### Calculated lattice parameter b, effective electron mass and mean nearest-neighbour distance of crystals of space group Cmm2 that contain sulfur

We consider 8 crystals of space group Cmm2 that contain sulfur. For each of them, lattice parameter b, effective electron mass and mean nearest-neighbour distance were calculated with PBE, using VASP. Not every crystal in this list may be possible to make. Calculations of this kind do not answer that question. Some exist only on paper.

```
crystal         b (Å)  electron mass (mₑ)  mean nearest-neighbour distance (Å)
Rb2K2SeS4      9.5420               1.759                               2.7978
Zn3CdTeSe2S    8.3331               0.087                               2.4779
Zn6Cd2Te2SeS5  8.1906               0.110                               2.4545
MgCd3Se2S2     8.5053               0.131                               2.5479
Cu2Ag2SO       7.6997               0.590                               1.9897
NbAu3Se2S2     8.7036               0.220                               2.4582
SrZrAg2S4      9.4805               0.567                               2.5816
MgZn2CdSe2S2   8.1656               0.144                               2.4491
```

There is a general trend between the mean nearest-neighbour distance and the lattice parameter b. It is not strict, but a larger mean nearest-neighbour distance mostly means a larger lattice parameter b. An example against the trend is Zn3CdTeSe2S compared with NbAu3Se2S2. With 2.4779 Å against 2.4582 Å, Zn3CdTeSe2S has the larger mean nearest-neighbour distance. Its lattice parameter b, however, is smaller: 8.3331 Å against 8.7036 Å. For Rb2K2SeS4 the mean nearest-neighbour distance is 2.7978 Å, the largest value in the table. For Cu2Ag2SO it is 1.9897 Å, the smallest value.